### Point defects in crystals that contain strontium: calculated change in volume per atom and maximum gap near the Fermi level

The table that follows reports the change in volume per atom and maximum gap near the Fermi level of 9 point defects in crystals that contain strontium, each calculated with PBEsol in GPAW 26.7.0.

| crystal | crystal structure | defect | change in volume (%) | max. gap near the Fermi level (eV) |
|---|---|---|---|---|
| SrF2 | fluorite | O-doped, cell of 24 atoms | 0.514 | 5.471 |
| BaSrTi2O6 | Amm2 | 16.7% F | 1.867 | 2.102 |
| SrTiO3 | cubic perovskite | La-doped, cell of 40 atoms | 0.146 | 2.067 |
| Sr3P2O8 | R-3m | 12.5% F | 2.825 | 1.891 |
| BaSrScTaO6 | F-43m | Pb-doped, cell of 40 atoms | 3.232 | 1.584 |
| SrLi3GaTe4 | P-43m | Zn-doped, cell of 36 atoms | 0.307 | 0.990 |
| SrInAs | P3m1 | 11.1% Na | -1.149 | 0.317 |
| SrGaGeH | P3m1 | La-doped, cell of 36 atoms | -1.065 | 0.313 |
| SrH2 | fluorite | Sc-doped, cell of 48 atoms | -4.140 | 0.245 |

The values of the change in volume per atom span from -4.140 %, found for Sc-doped SrH2, to 3.232 %, found for Pb-doped BaSrScTaO6. Crystals with a larger change in volume per atom tend to have a larger maximum gap near the Fermi level as well. An exception is Pb-doped BaSrScTaO6: its change in volume per atom is larger than that of O-doped SrF2 (3.232 % against 0.514 %), yet its maximum gap near the Fermi level is smaller (1.584 eV against 5.471 eV). The 4 crystals that contain oxygen have a mean change in volume per atom of 2.018 %, while the others average -1.107 %.